# Calculated mean nearest-neighbour distance, surface energy and work function for films that contain antimony

The rows hold 13 films that contain antimony. Their mean nearest-neighbour distance, surface energy and work function are calculated values, obtained with PBEsol in the unnamed plane-wave code.

\begin{tabular}{lrrrrr}
\hline
crystal & crystal structure & film & mean nearest-neighbour distance (Å) & surface energy (J/m²) & work function (eV) \\
\hline
SbO2(001) & C2/c & 3.9 Å & 1.93 & 0.94 & 6.11 \\
GaSbP2(100) & Ima2 & 9.6 Å & 2.39 & 0.74 & 4.93 \\
ThSb2(100) & P4/nmm & 4.4 Å & 2.99 & 0.97 & 4.88 \\
MnRhSb(110) & half-Heusler & 8.5 Å & 2.54 & 1.43 & 4.55 \\
Ni3Sn2Sb2(001) & C2/m & 15.3 Å & 2.56 & 0.87 & 4.47 \\
InBSbN(11-20) & R3m & 9.0 Å & 1.84 & 0.58 & 4.44 \\
SnSb2Te2S2(10-11) & R-3m & 10.6 Å & 2.70 & 0.27 & 4.43 \\
InSb(100) & I-4m2 & 8.7 Å & 2.98 & 0.42 & 4.39 \\
AuSnSb(001) & P2\_13 & 10.0 Å & 2.69 & 0.51 & 4.31 \\
Hf2AlPt2Sb(110) & I-42d & 8.8 Å & 2.60 & 1.95 & 4.14 \\
InBiSbAs(11-20) & R3m & 6.2 Å & 2.83 & 0.44 & 4.13 \\
CaSb2(100) & Cmcm & 11.4 Å & 3.06 & 0.78 & 3.74 \\
LaSb(001) & rock salt & 9.8 Å & 3.18 & 0.58 & 3.72 \\
\hline
\end{tabular}

No crystal in the table exceeds SbO2(001) in work function, at 6.11 eV. None falls below LaSb(001), at 3.72 eV. Sort the rows by work function, and the mean nearest-neighbour distance mostly falls.

Exceptions exist. Take ThSb2(100): its work function, 4.88 eV, is larger than that of Hf2AlPt2Sb(110), 4.14 eV. Yet its mean nearest-neighbour distance, 2.99 Å, is larger than that of Hf2AlPt2Sb(110), 2.60 Å. In work function, InBSbN(11-20) and InSb(100) are close, at 4.44 eV and 4.39 eV. In mean nearest-neighbour distance they are far apart, at 1.84 Å and 2.98 Å.